Using PBEsol as implemented in ABINIT, the minimum direct gap and mean nearest-neighbour distance were calculated for 7 crystals with the antifluorite structure. The results are shown below.

| crystal | minimum direct gap (eV) | mean nearest-neighbour distance (Å) |
|---|---|---|
| Ca2Ge | 0.5 | 3.080 |
| Na2Se | 2.0 | 2.941 |
| Na2Te | 2.0 | 3.139 |
| K2Se | 2.3 | 3.295 |
| Na2S | 2.4 | 2.816 |
| Li2Se | 3.3 | 2.578 |
| Be2C | 4.1 | 1.866 |

On the whole, the mean nearest-neighbour distance decreases as the minimum direct gap increases. A case that runs against it is K2Se, whose minimum direct gap of 2.3 eV exceeds the 0.5 eV of Ca2Ge, while its mean nearest-neighbour distance of 3.295 Å is larger than the value for Ca2Ge, 3.080 Å. In the series Na2S 2.816 Å, Na2Se 2.941 Å, Na2Te 3.139 Å, only one element changes, and the mean nearest-neighbour distance increases every time it is replaced by the next heavier one.